## Table of surface energy and ionisation energy for films with (100) faces

The table gives calculated values for 11 films with (100) faces. It shows the surface energy and ionisation energy. We used PBE in SIESTA for all of them.

```
crystal          crystal structure    film  surface energy (J/m²)  ionisation energy (eV)
Na2HgO2(100)                I4/mmm   6.9 Å                  0.709                   2.632
TiVO4(100)                  Pmn2_1   7.3 Å                  1.350                   3.957
SrCu2O3(100)                  Pmmn   4.0 Å                  0.969                   4.258
Al4N3F3(100)                    C2   4.1 Å                  1.947                   4.350
AlGa2SbAs2(100)              I-4m2   6.3 Å                  0.614                   4.678
InTe(100)                   I4/mcm  12.9 Å                  0.155                   4.850
Ga2Te5(100)                   I4/m   7.9 Å                  0.183                   5.130
MgZnO2(100)                   Ama2  14.8 Å                  1.419                   5.415
BaTa2O6(100)                  Pbam  12.2 Å                  0.774                   5.570
HfO2(100)                 P4_2/nmc   7.1 Å                  1.035                   5.850
LiMnAsO4(100)                  I-4  10.0 Å                  0.618                   5.880
```

The surface energy does not tell us much about the ionisation energy in this table. There is no clear pattern. Al4N3F3(100) has the highest surface energy in the table, at 1.947 J/m². InTe(100) has the lowest surface energy, at 0.155 J/m².